Computed Drude plasma energy and c-axis product of resistivity and mean free path for crystals of space group P-3m1

Below are 9 crystals of space group P-3m1 with their Drude plasma energy and c-axis product of resistivity and mean free path. All values were calculated with r2SCAN in the unnamed plane-wave code.

```json
[
  {"crystal": "Al3Ni2Rh", "Drude plasma energy (eV)": 6.3, "c-axis product of resistivity and mean free path (×10⁻¹⁶ Ω m²)": 7.6},
  {"crystal": "In3Ag2", "Drude plasma energy (eV)": 7.6, "c-axis product of resistivity and mean free path (×10⁻¹⁶ Ω m²)": 10.0},
  {"crystal": "NiAuSn2", "Drude plasma energy (eV)": 6.4, "c-axis product of resistivity and mean free path (×10⁻¹⁶ Ω m²)": 14.2},
  {"crystal": "In3Ir2", "Drude plasma energy (eV)": 5.4, "c-axis product of resistivity and mean free path (×10⁻¹⁶ Ω m²)": 17.2},
  {"crystal": "LaAl2Ga2", "Drude plasma energy (eV)": 4.4, "c-axis product of resistivity and mean free path (×10⁻¹⁶ Ω m²)": 17.4},
  {"crystal": "LaAl2As2", "Drude plasma energy (eV)": 5.0, "c-axis product of resistivity and mean free path (×10⁻¹⁶ Ω m²)": 17.6},
  {"crystal": "In2AgAu2", "Drude plasma energy (eV)": 6.3, "c-axis product of resistivity and mean free path (×10⁻¹⁶ Ω m²)": 17.6},
  {"crystal": "Hf2TiSi3", "Drude plasma energy (eV)": 2.5, "c-axis product of resistivity and mean free path (×10⁻¹⁶ Ω m²)": 31.1},
  {"crystal": "Zr3C2", "Drude plasma energy (eV)": 3.4, "c-axis product of resistivity and mean free path (×10⁻¹⁶ Ω m²)": 32.4}
]
```

Of all the crystals here, In3Ag2 has the highest Drude plasma energy (7.6 eV) and Hf2TiSi3 the lowest (2.5 eV). On the whole, crystals with a larger c-axis product of resistivity and mean free path have a lower Drude plasma energy, though not without exceptions.

NiAuSn2 has a larger c-axis product of resistivity and mean free path than Al3Ni2Rh (14.2 ×10⁻¹⁶ Ω m² against 7.6 ×10⁻¹⁶ Ω m²), but its Drude plasma energy, 6.4 eV, is higher than that of Al3Ni2Rh, 6.3 eV. The mean Drude plasma energy is 6.4 eV for the 3 crystals that contain indium and 4.7 eV for all the others.